### Calculated distance to the site's neighbours and change in volume per atom for point defects in crystals that contain silicon

Using UPET with PET-OMAD-S, we computed the distance to the site's neighbours and change in volume per atom of 12 point defects in crystals that contain silicon. The results are listed in the table.

\begin{tabular}{lrrrr}
\hline
crystal & crystal structure & defect & mean distance to neighbours (Å) & change in volume (\%) \\
\hline
WMoSi4C6 & P3m1 & B-doped, cell of 48 atoms & 1.738 & -1.33 \\
Hg6Si2O7 & C2/m & 8.33\% Cd & 2.115 & -0.82 \\
PtSi & Pnma & 12.5\% Pd & 2.653 & -0.28 \\
Si3Ge & R3m & P-doped, +1.5\% biaxial strain in the (0001) plane, cell of 28 atoms & 2.408 & -0.23 \\
SiGe2Pb & R3m & Al-doped, cell of 28 atoms & 2.524 & 0.16 \\
TaSiC2 & P3m1 & 5.56\% N, +4.5\% biaxial strain in the (0001) plane & 2.068 & 0.30 \\
Mo3Si & Pm-3n & 16.7\% W & 2.826 & 0.42 \\
NiSi & Pnma & Cu-doped, cell of 32 atoms & 2.490 & 0.61 \\
BeAg2SiS4 & I-4 & Ge-doped, cell of 40 atoms & 2.237 & 0.66 \\
NiSi2 & fluorite & Ge-doped, cell of 24 atoms & 2.380 & 0.94 \\
Si4C & I-4m2 & 2.5\% Sb & 2.466 & 1.31 \\
Si & diamond & 6.25\% Al & 2.399 & 2.06 \\
\hline
\end{tabular}

The distance to the site's neighbours ranged from 1.738 Å for B-doped WMoSi4C6 to 2.826 Å for Mo3Si with 16.7% W. Sorting the crystals by change in volume per atom did not bring them into any recognisable order of distance to the site's neighbours. The 3 crystals that contain carbon had a mean distance to the site's neighbours of 2.091 Å, while the mean for the remaining crystals was 2.448 Å.